The values in the table come from PBEsol calculations in Quantum ESPRESSO 7.5 and give the basal-plane thermal expansion coefficient at 300 K, entropy at 298 K, heat capacity at 300 K and Grüneisen parameter of 10 crystals that contain germanium.

| crystal | structure | basal-plane thermal expansion coefficient at 300 K (×10⁻⁶/K) | entropy at 298 K (J/(K·mol of atoms)) | isobaric heat capacity at 300 K (J/(K·mol of atoms)) | Grüneisen parameter at 300 K |
|---|---|---|---|---|---|
| ZnGeN2 | R3m | 4.60 | 17.88 | 18 | 0.90 |
| CaGe2 | R-3m | 10.59 | 33.88 | 24 | 1.21 |
| SiGe | P-6m2 | 3.58 | 25.87 | 22 | 0.55 |
| CdGeN2 | R-3m | 10.63 | 21.88 | 21 | 2.03 |
| GeTe | R3m | 16.72 | 44.35 | 25 | 1.15 |
| MgGeN2 | R3m | 5.98 | 15.06 | 18 | 0.92 |
| MoSiGe | I4mm | 6.92 | 24.14 | 23 | 1.76 |
| WSiGe | I4mm | 6.61 | 26.22 | 23 | 1.79 |
| ZnGeN2 | R-3m | 11.38 | 20.08 | 20 | 2.31 |
| GeSiC2 | P-4m2 | 2.76 | 11.48 | 15 | 0.77 |

Crystals with a larger basal-plane thermal expansion coefficient at 300 K tend to have a larger Grüneisen parameter as well, though the relation is not strict. The tendency does not hold for GeTe and WSiGe. With 16.72 ×10⁻⁶/K against 6.61 ×10⁻⁶/K, GeTe has the larger basal-plane thermal expansion coefficient at 300 K, yet its Grüneisen parameter is smaller: 1.15 against 1.79.